The table lists the Fermi velocities of 7 crystals that contain ruthenium, which we calculate with AM05+SOC in Elk 10.4.9. The crystal structures come from an earlier relaxation with PBE. Unlike the other columns, the mean atomic mass follows directly from the formula.

```
crystal  structure  mean Fermi velocity (×10⁵ m/s)  mean atomic mass (u)
TiRu     CsCl type                           7.053                  74.5
TiTaRu2    Heusler                           3.265                 107.7
AlRu     CsCl type                           5.417                  64.0
NbRu     CsCl type                           3.256                  97.0
TaPtRu2    Heusler                           2.529                 144.5
TaRu     CsCl type                           3.223                 141.0
RuSi2     fluorite                           5.473                  52.4
```

As a tendency, the table pairs a higher mean atomic mass with a lower Fermi velocity. TiRu and AlRu go against this tendency: TiRu has the higher mean atomic mass (74.5 u against 64.0 u), yet its Fermi velocity is higher, 7.053 ×10⁵ m/s against 5.417 ×10⁵ m/s. TiRu has the highest Fermi velocity in the table, 7.053 ×10⁵ m/s, and TaPtRu2 has the lowest Fermi velocity, 2.529 ×10⁵ m/s.